Below are calculated values of the volume per atom, formation energy and density for 9 crystals of space group I-4. The method throughout was MACE-MPA-0, run in MACE 0.3.16. The mean atomic mass is not a calculated result. It follows directly from the formula.

```
crystal     volume per atom (Å³)  formation energy (eV/atom)  mean atomic mass (u)  density (g/cm³)
In5SbP4                   28.165                     −0.1966                  82.0              4.8
ZnAl2Se4                  24.910                     −0.8487                  62.2              4.1
MgCdSi2As4                24.404                     −0.2183                  61.6              4.2
Ga5SbP4                   22.400                     −0.3637                  59.4              4.4
Al5SbP4                   22.203                     −0.5132                  38.1              2.8
Li2GaInS4                 22.001                     −0.9978                  40.8              3.1
Cu4SiSnO8                 12.498                     −1.1981                  37.8              5.0
Zn4SiGeO8                 12.244                     −1.9362                  35.0              4.7
Si5GeN8                   10.053                     −0.8686                  23.2              3.8
```

- Taken across the table, the crystals with the higher formation energy mostly show the larger volume per atom too.
- Ga5SbP4 goes against this: its formation energy is higher than that of ZnAl2Se4 (−0.3637 eV/atom against −0.8487 eV/atom), yet its volume per atom is smaller (22.400 Å³ against 24.910 Å³).
- The formation energy climbs steadily down the group in Al5SbP4 −0.5132 eV/atom, Ga5SbP4 −0.3637 eV/atom, In5SbP4 −0.1966 eV/atom, the rest of the formula staying the same.